For 12 point defects in crystals that contain selenium, the maximum shift of a host atom and outward shift of the neighbours were calculated with r2SCAN+rVV10, using the unnamed plane-wave code, and are collected in the following table.

| crystal | crystal structure | defect | max. shift of a host atom (Å) | mean outward shift of neighbours (Å) |
|---|---|---|---|---|
| GaInTeSe | – | In vacancy, sheet, cell of 35 atoms | 1.523 | -0.8 |
| Hf3WSe8 | Pmm2 | Hf vacancy (site 2 of 3), cell of 23 atoms | 0.690 | 0.1 |
| W2Mo2Te7Se | Pm | W vacancy (next to 1 Se, 5 Te and 2 W), cell of 23 atoms | 0.485 | 0.0 |
| Ge2Sn2Se3S | Pm | Se vacancy (site 4 of 6), cell of 31 atoms | 0.415 | -0.4 |
| SnPb3Se4 | Pmn2_1 | Pb-on-Se antisite (site 3 of 3), cell of 32 atoms | 0.340 | 0.1 |
| Ge2Sb4Te7Se | Cm | Se-on-Ge antisite (site 2 of 2), cell of 28 atoms | 0.330 | 0.3 |
| ZnHgSeS | P3m1 | Hg vacancy (next to 3 S and 1 Se), cell of 31 atoms | 0.300 | -0.3 |
| WMo2Te4Se2 | P-6m2 | Mo vacancy, cell of 35 atoms | 0.252 | -0.1 |
| InCuSiSe4 | I-4 | Cu-on-In antisite, cell of 35 atoms | 0.230 | -0.2 |
| GaCuHg2Se4 | I-42m | Cu vacancy, cell of 31 atoms | 0.121 | -0.1 |
| Zn2SeS | P3m1 | Se-on-S antisite (site 2 of 3), cell of 48 atoms | 0.102 | 0.1 |
| Hf2SnSe3S3 | P3m1 | Se-on-S antisite (site 1 of 3), cell of 63 atoms | 0.032 | 0.0 |

No clear relation between the outward shift of the neighbours and the maximum shift of a host atom can be seen in this table. The outward shift of the neighbours is largest for the Se-on-Ge antisite in Ge2Sb4Te7Se (0.3 Å) and smallest for the In vacancy in GaInTeSe (-0.8 Å).